### Screening films that contain titanium by work function and density of states near the Fermi level

Here we give the work function and density of states near the Fermi level for 11 films that contain titanium. These are calculated values, obtained with optB88-vdW in CP2K. The crystal structures used here had been relaxed beforehand with PBEsol.

```
crystal         crystal structure    film  work function (eV)  DOS within 0.2 eV of the Fermi level (states/eV per atom)
TiSiGe(110)                  F222   6.3 Å               4.708                                                       0.49
TiIrSi2(010)               Pmc2_1   9.3 Å               4.983                                                       0.69
Ti2CN(100)                   Pmmn   6.0 Å               3.935                                                       0.56
Ti5NbN6(100)                 C2/m  13.5 Å               3.570                                                       0.40
TiTaC(11-20)                 P3m1  10.7 Å               3.619                                                       0.81
TiNb2CN2(010)                Imm2   4.3 Å               3.389                                                       0.61
TiSi2(100)                   Cmcm   5.3 Å               4.513                                                       0.84
TiPdSi2(010)               Pmc2_1  14.3 Å               4.771                                                       0.57
TiGe2(100)                   Fddd   5.0 Å               4.177                                                       0.73
TiMoN(100)                   Imma   6.2 Å               3.854                                                       0.77
HfTiNb2C4(010)               C2/m   4.7 Å               4.068                                                       0.59
```

At the two ends of the work function range stand TiIrSi2(010), at the top with 4.983 eV, and TiNb2CN2(010), at the bottom with 3.389 eV. Set against the work function, the density of states near the Fermi level of these crystals shows no evident trend.

If we split the table into crystals that contain silicon and those that do not, the 4 in the first group have a mean work function of 4.744 eV and the rest a mean of 3.802 eV. Although the work function of Ti5NbN6(100) (3.570 eV) is close to that of TiTaC(11-20) (3.619 eV), their density of states near the Fermi level differs clearly, at 0.40 states/eV per atom and 0.81 states/eV per atom.